## Results for films that contain hydrogen: electron affinity, band gap and ionisation energy

I computed the electron affinity, band gap and ionisation energy for 12 films that contain hydrogen with PBE, using Quantum ESPRESSO, and collect the results in the following table. Before these calculations, I relaxed the crystal structures with PBEsol.

```
crystal           crystal structure                     film  electron affinity (eV)  band gap (eV)  ionisation energy (eV)
Sr4H7Br(001)                      –  14 Å, Br at the surface                     2.6            3.3                     5.9
Sr4H7Cl(001)                      –  14 Å, Cl at the surface                     2.3            3.3                     5.6
LaAlH6(11-20)                  R-3m                    6.4 Å                     2.9            2.4                     5.4
Na4H2BrCl(11-20)                  –   7 Å, Br at the surface                     1.7            3.3                     5.1
Na2HCl(11-20)                     –   7 Å, Cl at the surface                     1.5            3.3                     4.8
SrH2(001)                         –   14 Å, H at the surface                     1.2            3.0                     4.2
Sr4H7F(001)                       –   14 Å, F at the surface                     1.2            3.0                     4.1
Na4H2ClF(11-20)                   –    7 Å, F at the surface                     1.1            2.9                     4.0
Ba2PtH6(110)                   Cmce                    8.2 Å                     1.7            2.1                     3.7
Ca2OsH6(111)                  Fm-3m                    4.1 Å                     1.2            2.5                     3.7
BaH2(001)                      Pnma                   15.5 Å                     1.0            2.7                     3.7
Cs2HF(11-20)                   R-3m                    8.6 Å                     0.8            2.3                     3.1
```

I average the band gap separately: 3.2 eV for the 4 crystals that contain chlorine, and 2.7 eV for the rest. In most cases, the crystal with the higher ionisation energy also has the larger band gap. One counterexample is LaAlH6(11-20) compared with Sr4H7F(001). Its ionisation energy is higher (5.4 eV versus 4.1 eV), while its band gap is smaller (2.4 eV versus 3.0 eV).